The table below lists the calculated band gaps of 6 crystals of space group Imm2, obtained with r2SCAN+rVV10 in the unnamed code. Before these calculations, all structures were relaxed with a different method, rVV10. Only the mean atomic mass was obtained without calculation, simply from the formula.

| crystal | mean atomic mass (u) | band gap (eV) |
|---|---|---|
| WMo3Te6Se2 | 116 | 0.76 |
| AlB3N4 | 14 | 3.48 |
| WMo3Te8 | 124 | 0.85 |
| NbMo3Te6Se2 | 109 | 0.00 |
| Mo3SnTe6Se2 | 111 | 0.00 |
| B3SbN4 | 26 | 0.00 |

Plotted against each other, band gap and mean atomic mass would show no clear trend in this table.